Cobalt-doped crystals: substitution energy and distance to the site's neighbours

The table below lists the substitution energy and distance to the site's neighbours of 11 cobalt-doped crystals, calculated with SevenNet-0 in SevenNet.

```
crystal   crystal structure                      defect  substitution energy (eV)  mean distance to neighbours (Å)
ZnS                     R3m  Co-doped, cell of 30 atoms                       1.6                            2.316
In3Pd2                P-3m1  Co-doped, cell of 30 atoms                       1.4                            2.876
InCuSe2               I-42d  Co-doped, cell of 40 atoms                       1.4                            2.413
Si3GeSn2               Imm2  Co-doped, cell of 30 atoms                       1.3                            2.450
TiRu              CsCl type  Co-doped, cell of 32 atoms                       0.8                            2.646
Ir3Mo              P6_3/mmc  Co-doped, cell of 24 atoms                       0.6                            2.732
FeN             zinc blende  Co-doped, cell of 32 atoms                       0.3                            1.844
RuB2                   Pmmn  Co-doped, cell of 48 atoms                       0.2                            2.139
CuBC4N4               P-43m  Co-doped, cell of 40 atoms                      -0.1                            1.989
NbCuWMo               F-43m  Co-doped, cell of 32 atoms                      -0.5                            2.701
ZrV2            cubic Laves  Co-doped, cell of 24 atoms                      -1.2                            2.573
```

Of all entries, Co-doped ZnS had the highest substitution energy (1.6 eV) and Co-doped ZrV2 the lowest (-1.2 eV). The substitution energy did not follow the distance to the site's neighbours in any evident way.